**A table of formation energy and volume per atom for crystals that contain germanium**

Using PBE in SIESTA 5.4.2, we calculated the formation energy and volume per atom of 11 crystals that contain germanium, and the results are listed below. The column for mean atomic mass is taken from the formula of each crystal, not from the calculations. PBE usually gives volumes slightly larger than measured, so densities come out slightly too low.

| crystal | structure | formation energy (eV/atom) | volume per atom (Å³) | mean atomic mass (u) |
|---|---|---|---|---|
| Si4GeSn4C3 | Cm | 0.4880 | 19.83 | 58 |
| GePb | I-4m2 | 0.2827 | 26.98 | 140 |
| Ge4Sn3Pb | Amm2 | 0.0820 | 31.47 | 107 |
| Ni5Ge3 | Cmmm | −0.1871 | 12.24 | 64 |
| TiTaGe2 | Amm2 | −0.2642 | 16.86 | 94 |
| Ca2MgGe2Pb | P-4m2 | −0.2973 | 28.79 | 76 |
| PdRuGe2 | Pmn2_1 | −0.3013 | 15.88 | 88 |
| Cd3GeS4 | R3m | −0.5944 | 20.74 | 67 |
| PdGeO2 | Imma | −0.7651 | 13.92 | 53 |
| SiGeSnO6 | P1 | −1.7591 | 14.68 | 35 |
| Hf2Ti4SiGeO16 | I222 | −2.8972 | 11.92 | 38 |

At the top end of the volume per atom range sits Ge4Sn3Pb with 31.47 Å³, and at the bottom end sits Hf2Ti4SiGeO16 with 11.92 Å³. In most cases, the crystals with a larger volume per atom also show a higher mean atomic mass. Counterexample: Si4GeSn4C3, volume per atom 19.83 Å³, mean atomic mass 58 u, against PdRuGe2, volume per atom 15.88 Å³, mean atomic mass 88 u. The volume per atom is larger for Si4GeSn4C3, the mean atomic mass lower. Splitting the table, the 3 entries that contain lead come out at a mean volume per atom of 29.08 Å³, compared with 15.76 Å³ for the remainder.